Calculations with vdW-DF-cx in SIESTA 5.4.2 gave the effective hole mass and band gap of 15 crystals of four elements, which are collected in this table. Before these calculations, all structures had been relaxed with PBEsol.

```
crystal      structure  hole mass (mₑ)  band gap (eV)
Li2ZrWO6            R3            2.25            3.1
Li2NbBiO6          R-3            2.23            1.3
Si2GeSnO8           Pm            1.42            2.1
KLaHf2O6          Amm2            1.32            3.5
HfAl2SnO6           R3            1.28            2.8
BaCaHf2O6       P4/mmm            1.22            3.6
Ca2TiSnO6       P4/mmm            1.20            1.8
Na2Zn2SeC         P4mm            0.80            0.6
Sc4InBN6            Cm            0.65            1.2
MgZn2CdO4         Amm2            0.53            0.8
MgZn2CdS4          R3m            0.53            1.8
CaPCN              R3m            0.44            1.4
CaAsCN             R3m            0.37            1.2
Zn3Cd5Se7S         R3m            0.27            0.8
Al4GaIn7N12       P3m1            0.24            0.6
```

Of the crystals in the table, Li2ZrWO6 had the largest effective hole mass, at 2.25 mₑ, and Al4GaIn7N12 the smallest, at 0.24 mₑ. In most cases, a larger effective hole mass went with a larger band gap.

The tendency did not hold for Li2NbBiO6 and BaCaHf2O6. Li2NbBiO6 had an effective hole mass of 2.23 mₑ and a band gap of 1.3 eV, while BaCaHf2O6 had 1.22 mₑ and 3.6 eV, so the larger effective hole mass came with the smaller band gap. Li2ZrWO6 and Li2NbBiO6 had nearly the same effective hole mass, 2.25 mₑ and 2.23 mₑ, but clearly different band gaps, 3.1 eV and 1.3 eV.